Below are 7 point defects in crystals that contain platinum. Their defect formation energy, density of states near the Fermi level and maximum shift of a host atom come from r2SCAN calculations carried out in VASP.

```
crystal	crystal structure	defect	defect formation energy (eV)	DOS within 0.4 eV of the Fermi level (states/eV per atom)	max. shift of a host atom (Å)
Pt4SiGe	Cmmm	Si-on-Ge antisite, cell of 24 atoms	-1.04	0.3	0.05
SrPt2	cubic Laves	Sr vacancy, cell of 23 atoms	-0.76	0.5	0.34
Pt7Sb	Fm-3m	Pt-on-Sb antisite, cell of 32 atoms	0.29	1.2	0.01
PtRu	P4/mmm	O interstitial, cell of 33 atoms	1.86	1.3	0.22
AuPt	R-3m	N interstitial, cell of 33 atoms	2.10	0.5	0.25
PdPtSi	I-4m2	Si-on-Pd antisite, cell of 24 atoms	2.14	0.4	0.05
PtBiTe	P2_13	Te-on-Pt antisite, cell of 24 atoms	2.29	0.4	0.27
```

Of all entries, the Sr vacancy in SrPt2 has the largest maximum shift of a host atom (0.34 Å) and the Pt-on-Sb antisite in Pt7Sb has the smallest (0.01 Å). Knowing the defect formation energy of a crystal in this table says little about its maximum shift of a host atom. The defect formation energy is 2.10 eV for the N interstitial in AuPt and 2.14 eV for the Si-on-Pd antisite in PdPtSi, nearly the same. The maximum shift of a host atom, however, is 0.25 Å for the N interstitial in AuPt and 0.05 Å for the Si-on-Pd antisite in PdPtSi. Only neutral defects appear, and their energies are taken relative to the pure elements.